Surface energy and mean nearest-neighbour distance for films that contain tin

The surface energy and mean nearest-neighbour distance given below for 11 films that contain tin were obtained from PET-OMat-S calculations performed with UPET.

| crystal | crystal structure | film | surface energy (J/m²) | mean nearest-neighbour distance (Å) |
|---|---|---|---|---|
| Cu3Sn(100) | Pmmn | 6.5 Å | 0.96 | 2.62 |
| Ti2HgSn(110) | Pmmm | 7.3 Å | 0.95 | 2.87 |
| Cu3AuSn4(010) | C2/m | 8.5 Å | 0.74 | 2.63 |
| CuSn(10-10) | NiAs type | 3.6 Å | 0.65 | 2.58 |
| HgSnN2(11-20) | P3m1 | 3.5 Å | 0.45 | 2.08 |
| SnPb2Te2Se(10-10) | P-3m1 | 3.9 Å | 0.40 | 2.94 |
| HfSnS4(110) | Imma | 7.7 Å | 0.36 | 2.46 |
| Na4SnS4(001) | P-42_1c | 10.4 Å | 0.34 | 2.60 |
| SnSb(100) | I-4m2 | 9.1 Å | 0.25 | 3.04 |
| Cs2SnI4Br2(110) | Imm2 | 20.6 Å | 0.02 | 3.07 |
| Ti2SnBrN3(110) | P4/mmm | 10.8 Å | -0.30 | 2.15 |

Across the table, the mean nearest-neighbour distance is largest for Cs2SnI4Br2(110) (3.07 Å) and smallest for HgSnN2(11-20) (2.08 Å). Within this set, the surface energy shows no systematic dependence on the mean nearest-neighbour distance.